**Densities of states near the Fermi level of crystals of four elements**

The workflow computed densities of states near the Fermi level for 11 crystals of four elements. It used WC as the method and GPAW 26.7.0 as the program. The results are collected in the following table. The calculations start from structures that had already been relaxed with PBE. The mean atomic mass is not a calculated result. It follows directly from the chemical formula.

```
crystal,structure,DOS within 0.2 eV of the Fermi level (states/eV per atom),mean atomic mass (u)
In2CuAg4Au,Pmm2,0.318,115.2
Pd3Pt3Si2Ge,P-6,0.207,114.8
CdSnTeSe,C2,0.220,109.4
GaCuBTe4,I-4,0.395,93.5
Cu2GeBiP,P4mm,0.338,87.9
KLaNb2Se6,P4/mmm,0.503,83.8
Ti2Pb2P3Cl3,P-6m2,0.404,70.9
Cu2PbP2Cl2,Fmm2,0.328,66.7
GaCuBSe4,I-4,0.442,65.7
Sr2NbBiO6,P4/mmm,0.133,57.3
Ba2NbFeO6,Pmm2,0.244,51.9
```

No clear tendency links the mean atomic mass to the density of states near the Fermi level in these data. The highest density of states near the Fermi level in the table is that of KLaNb2Se6, 0.503 states/eV per atom. The lowest is that of Sr2NbBiO6, 0.133 states/eV per atom.